Below are lattice parameter b and formation energy for 7 crystals of space group P2_1/m that contain niobium. They come from calculations with PET-OMAD-S, carried out in UPET.

| crystal | b (Å) | formation energy (eV/atom) |
|---|---|---|
| TaNb | 4.618 | 0.00 |
| NbW | 4.527 | −0.02 |
| NbMo | 4.503 | −0.07 |
| Nb4CN | 3.104 | −0.75 |
| TaNbSe3 | 3.382 | −0.86 |
| Nb2Se3 | 3.403 | −0.90 |
| Zr2TaNbN4 | 3.047 | −1.64 |

On the whole, the lattice parameter b rises with the formation energy: where the formation energy is higher, the lattice parameter b is mostly larger too. Compare Nb4CN and Nb2Se3: formation energy −0.75 eV/atom and −0.90 eV/atom, lattice parameter b 3.104 Å and 3.403 Å. Here the crystal with the higher formation energy has the smaller lattice parameter b, against the trend. TaNb has the largest lattice parameter b here, at 4.618 Å, and Zr2TaNbN4 the smallest, at 3.047 Å.